**Crystals of two elements: calculated density and volume per atom**

We calculated the density and volume per atom of 12 crystals of two elements with PBE+D3(BJ), using the unnamed code, and collect the results in the table below. Unlike the other columns, the mean atomic mass does not result from the calculations and is obtained from the formula alone.

```
crystal  structure  density (g/cm³)  mean atomic mass (u)  volume per atom (Å³)
TiNi     CsCl type             6.76                 53.28                 13.09
YN       rock salt             5.92                 51.46                 14.45
MoTe2       Pmn2_1             8.00                117.05                 24.31
SnSe          Cmcm             6.35                 98.84                 25.86
PbS            R3m             7.61                119.63                 26.12
InPd     CsCl type            10.61                110.62                 17.31
InSb        P4/nmm             7.22                118.29                 27.21
Sb2Se3        Pnma             6.04                 96.09                 26.44
ScCl3          R-3             2.44                 37.83                 25.78
KGe2          Cmmm             3.61                 61.45                 28.25
NbH2     CdI2 type             6.12                 31.64                  8.59
MoSe2     P6_3/mmc             7.12                 84.63                 19.74
```

- Among the crystals considered, InPd has the highest density (10.61 g/cm³), whereas ScCl3 has the lowest density (2.44 g/cm³).
- For the majority of entries, a crystal whose density is higher than that of another also has a higher mean atomic mass.
- For TiNi and Sb2Se3 the trend is reversed: TiNi has the higher density of the two (6.76 g/cm³ against 6.04 g/cm³), while its mean atomic mass is lower (53.28 u against 96.09 u).
- The comparison between Sb2Se3 and TiNi is settled by the space each atom occupies. With a volume per atom of 26.44 Å³ against 13.09 Å³, the atoms of Sb2Se3 are spread more widely, so that Sb2Se3 is the less dense crystal even though its atoms are heavier, since density is mean atomic mass over volume per atom.
- A similar inversion also appears for NbH2 relative to KGe2: its density is higher (6.12 g/cm³ against 3.61 g/cm³), while its mean atomic mass of 31.64 u is lower than the value of 61.45 u obtained for KGe2.
- KGe2 has the heavier atoms, yet it is less dense than NbH2. The reason is the volume per atom, 28.25 Å³ for KGe2 and 8.59 Å³ for NbH2, which rises by more than the mass does, and density is simply the mean atomic mass divided by this volume.
- Sb2Se3 and NbH2 have nearly the same density (6.04 g/cm³ and 6.12 g/cm³) but clearly different values of the mean atomic mass (96.09 u and 31.64 u).